Using the unnamed code, the band gap, volume per atom and density of 10 crystals that contain caesium were calculated with r2SCAN. The results are tabulated below. Values of mean atomic mass are taken from the formula and were not calculated.

```json
[
  {"crystal": "CsSrCl3", "structure": "cubic perovskite", "band gap (eV)": 5.75, "mean atomic mass (u)": 65, "volume per atom (Å³)": 36.4, "density (g/cm³)": 2.98},
  {"crystal": "CsSnBr3", "structure": "Pnma", "band gap (eV)": 2.84, "mean atomic mass (u)": 98, "volume per atom (Å³)": 37.4, "density (g/cm³)": 4.37},
  {"crystal": "Cs3La3Si2Br4", "structure": "Cc", "band gap (eV)": 0.88, "mean atomic mass (u)": 99, "volume per atom (Å³)": 41.3, "density (g/cm³)": 3.99},
  {"crystal": "Cs2AgBiCl6", "structure": "Fm-3m", "band gap (eV)": 2.20, "mean atomic mass (u)": 80, "volume per atom (Å³)": 31.6, "density (g/cm³)": 4.18},
  {"crystal": "Cs2SnI5Br", "structure": "I4mm", "band gap (eV)": 0.56, "mean atomic mass (u)": 122, "volume per atom (Å³)": 44.8, "density (g/cm³)": 4.52},
  {"crystal": "Cs3SnPb2Br9", "structure": "P-3m1", "band gap (eV)": 1.52, "mean atomic mass (u)": 110, "volume per atom (Å³)": 41.1, "density (g/cm³)": 4.45},
  {"crystal": "CsRbPtCl6", "structure": "F-43m", "band gap (eV)": 2.23, "mean atomic mass (u)": 70, "volume per atom (Å³)": 29.2, "density (g/cm³)": 3.95},
  {"crystal": "CsNaOs4O12", "structure": "I-4m2", "band gap (eV)": 0.00, "mean atomic mass (u)": 62, "volume per atom (Å³)": 14.3, "density (g/cm³)": 7.15},
  {"crystal": "Cs4TiGeCl12", "structure": "R-3m", "band gap (eV)": 2.57, "mean atomic mass (u)": 60, "volume per atom (Å³)": 30.7, "density (g/cm³)": 3.24},
  {"crystal": "CsScMo2O8", "structure": "P-3m1", "band gap (eV)": 4.13, "mean atomic mass (u)": 41, "volume per atom (Å³)": 19.9, "density (g/cm³)": 3.47}
]
```

The volume per atom is largest for Cs2SnI5Br and smallest for CsNaOs4O12, with values of 44.8 Å³ and 14.3 Å³ respectively. In general, the volume per atom is larger where the mean atomic mass is higher.

Not all crystals follow this pattern. For Cs2AgBiCl6, the mean atomic mass is 80 u and thus higher than the 65 u of CsSrCl3, while the volume per atom of Cs2AgBiCl6 (31.6 Å³) is smaller than that of CsSrCl3 (36.4 Å³). The 4 crystals that contain bromine have a mean volume per atom of 41.1 Å³, against 27.0 Å³ for the remaining crystals.